## Crystals of space group Cmmm: degree of spin polarisation near the Fermi level, net spin moment per atom and density of states near the Fermi level

The 14 crystals of space group Cmmm in the table below were treated with PBEsol in GPAW, and their calculated degree of spin polarisation near the Fermi level, net spin moment per atom and density of states near the Fermi level are listed. Prior to these calculations, all structures were relaxed with PBE. The mean atomic mass is not a calculated quantity but follows directly from the chemical formula.

```
crystal,degree of spin polarisation (%),net moment per atom (μB),DOS within 0.2 eV of the Fermi level (states/eV per atom),mean atomic mass (u)
HfVCo4Si4,11,0.10,0.609,57.8
Fe5Pt2Os,1,1.42,1.220,107.5
Mn2Ni2N,26,1.22,0.756,48.3
TiRuO4,36,0.19,0.577,35.5
TaRuO4,46,0.15,0.583,57.7
CoNiPt2,64,0.85,1.309,126.9
Ga3Ru5,13,0.25,0.740,89.3
VWO4,47,0.34,0.497,49.8
TiVO4,99,0.17,0.484,27.1
Fe4Co3Pt,69,2.14,0.991,74.4
Fe2CoNi,54,1.84,0.929,57.3
CoNiPd2,76,0.84,1.455,82.6
CrSnS4,68,0.35,0.494,49.8
Fe4Co3Ni,69,2.13,1.015,57.4
```

Broadly speaking, the density of states near the Fermi level follows the mean atomic mass: where one is higher, the other is usually higher. This tendency is not without exceptions. Ga3Ru5 has a higher mean atomic mass than Fe4Co3Ni (89.3 u against 57.4 u), yet its density of states near the Fermi level is lower (0.740 states/eV per atom against 1.015 states/eV per atom).

HfVCo4Si4 also departs from the trend when compared with Fe2CoNi, as it combines a higher mean atomic mass (57.8 u versus 57.3 u) with a lower density of states near the Fermi level (0.609 states/eV per atom versus 0.929 states/eV per atom). Crystals that contain platinum, of which there are 3, show a mean density of states near the Fermi level of 1.173 states/eV per atom, against 0.740 states/eV per atom for the rest of the table. Values of the density of states near the Fermi level range from 0.484 states/eV per atom for TiVO4 to 1.455 states/eV per atom for CoNiPd2. With mean atomic masses of 57.7 u and 57.4 u, TaRuO4 and Fe4Co3Ni are nearly matched, but the density of states near the Fermi level of TaRuO4 is 0.583 states/eV per atom and that of Fe4Co3Ni is 1.015 states/eV per atom.